Crystals of space group P6_3mc: Debye temperature, estimated Vickers hardness and elastic constant C11

The table lists the Debye temperature, estimated Vickers hardness and elastic constant C11 of 12 crystals of space group P6_3mc, calculated with PET-OMat-S in UPET.

```
crystal	elastic Debye temperature (K)	estimated Vickers hardness (GPa)	C11 (GPa)
SiC	1142.6	27.96	480
Si2SnC3	735.9	19.09	340
AlGaInN3	560.8	13.02	270
SnC	477.9	13.64	245
Si3GeC2	553.7	8.84	213
SiGe	441.0	8.11	148
Ga4SbP3	352.5	6.22	122
Ga2InP3	357.0	5.97	120
Ga4SbAs3	288.4	5.11	100
Ga2InAs3	277.2	4.76	98
GeSn2C	261.0	4.39	93
Ga2InSb3	214.4	3.41	72
```

There is a general tendency for the elastic constant C11 to be higher where the estimated Vickers hardness is higher. Compare SnC (estimated Vickers hardness 13.64 GPa, elastic constant C11 245 GPa) with AlGaInN3 (estimated Vickers hardness 13.02 GPa, elastic constant C11 270 GPa). The estimated Vickers hardness is higher for SnC, but the elastic constant C11 is lower, contrary to the tendency. In the series Ga2InP3 120 GPa, Ga2InAs3 98 GPa, Ga2InSb3 72 GPa, one element is replaced at each step by the next element down its group, and the elastic constant C11 decreases every time. The elastic constant C11 is highest for SiC (480 GPa) and lowest for Ga2InSb3 (72 GPa). Among the 4 crystals that contain silicon, the elastic constant C11 averages 295 GPa, and among the others it averages 140 GPa.